### Calculated values of degree of spin polarisation near the Fermi level and Fermi velocity for crystals of three elements

For 15 crystals of three elements, we calculated the degree of spin polarisation near the Fermi level and Fermi velocity with PBEsol, using FLEUR MaX-R8.1. The results are given below. Prior to these calculations, the structures were relaxed with r2SCAN. The mean atomic mass is not a calculated result but follows directly from the chemical formula.

\begin{tabular}{lrrrr}
\hline
crystal & structure & degree of spin polarisation (\%) & mean atomic mass (u) & mean Fermi velocity (×10⁵ m/s) \\
\hline
AlCoAg & half-Heusler & 74.22 & 64.59 & 1.782 \\
FeCo2Pb & Heusler & 70.21 & 95.23 & 1.845 \\
NiAuO2 & R-3m & 68.56 & 71.92 & 2.729 \\
NiAgO2 & R-3m & 62.36 & 49.64 & 2.434 \\
FePdTe2 & P-3m1 & 54.29 & 104.37 & 2.851 \\
Ni2CuAg & F-43m & 50.91 & 72.20 & 1.733 \\
MnAlRu2 & Heusler & 50.74 & 71.02 & 3.149 \\
Co2ReGe & Heusler & 48.67 & 94.18 & 1.434 \\
CoCu2Sn & Heusler & 46.94 & 76.18 & 3.629 \\
Fe2NiSn & F-43m & 44.92 & 72.27 & 3.355 \\
MnAu2Sn & Heusler & 41.93 & 141.90 & 8.386 \\
GaFe2Co & F-43m & 37.85 & 60.09 & 2.637 \\
MnPt2Sn & Heusler & 20.88 & 140.95 & 6.608 \\
MnGaPd2 & Heusler & 19.87 & 84.38 & 6.371 \\
MnPd2Sn & Heusler & 16.99 & 96.62 & 6.532 \\
\hline
\end{tabular}

- Crystals with a higher degree of spin polarisation near the Fermi level tend to have a lower Fermi velocity.
- Compared with Co2ReGe, NiAuO2 has a higher degree of spin polarisation near the Fermi level (68.56 % against 48.67 %) but a higher Fermi velocity (2.729 ×10⁵ m/s against 1.434 ×10⁵ m/s), contrary to the trend.
- Values of the degree of spin polarisation near the Fermi level lie between 16.99 %, for MnPd2Sn, and 74.22 %, for AlCoAg.
- Averaged over the 5 crystals that contain manganese, the degree of spin polarisation near the Fermi level is 30.08 %, against 55.89 % for the other crystals.